### Calculated net spin moments per atom of crystals that contain oxygen

Calculations with LDA, carried out in Quantum ESPRESSO, provide the net spin moments per atom of the 9 crystals that contain oxygen listed in the table below. Prior to these calculations, the crystal structures were relaxed with PBEsol. Whereas the other quantities were calculated, the mean atomic mass is fixed by the chemical formula.

| crystal | structure | mean atomic mass (u) | net moment per atom (μB) |
|---|---|---|---|
| NbCrO4 | I-4m2 | 35 | 0.49 |
| Fe3SbO6 | R3 | 39 | 0.39 |
| V3WO8 | P2/m | 39 | 0.32 |
| Sr2HfMnO6 | I4/m | 50 | 0.30 |
| SrLa2FeO6 | R-3 | 52 | 0.20 |
| HfVO4 | Pmn2_1 | 49 | 0.17 |
| ZnCd2CuGe2O8 | Pm | 45 | 0.07 |
| TiNbSn2O6 | P4/mmm | 47 | 0.00 |
| TaVSe2O2 | Cmmm | 70 | 0.00 |

On the whole, the mean atomic mass is lower where the net spin moment per atom is larger. Sr2HfMnO6 departs from this tendency: its net spin moment per atom is larger than that of ZnCd2CuGe2O8 (0.30 μB against 0.07 μB), yet its mean atomic mass is higher (50 u against 45 u).